Listed below are the volume per atom and density of 11 elemental crystals, as calculated with PBE0 in the unnamed plane-wave code.

```
crystal,structure,volume per atom (Å³),density (g/cm³)
C,diamond,5.6,3.6
Si,P6_3/mmc,20.1,2.3
As,Pm-3m,19.8,6.3
Al,bcc,16.7,2.7
In,hcp,26.6,7.2
Ga,I4/mmm,18.4,6.3
Ta,bcc,18.4,16.3
B,P4/mmm,8.7,2.1
Ge,P6_3/mmc,22.8,5.3
Au,Pm-3m,20.5,15.9
Na,bcc,39.3,1.0
```

There is no clear connection between the volume per atom and the density of these crystals. Density equals mean atomic mass over volume per atom. If the mass is given in u and the volume in Å³, a factor of 1.6605 converts the ratio to g/cm³. Si has a volume per atom of 20.1 Å³ and Au one of 20.5 Å³, nearly the same. The density, however, comes out as 2.3 g/cm³ for Si and 15.9 g/cm³ for Au.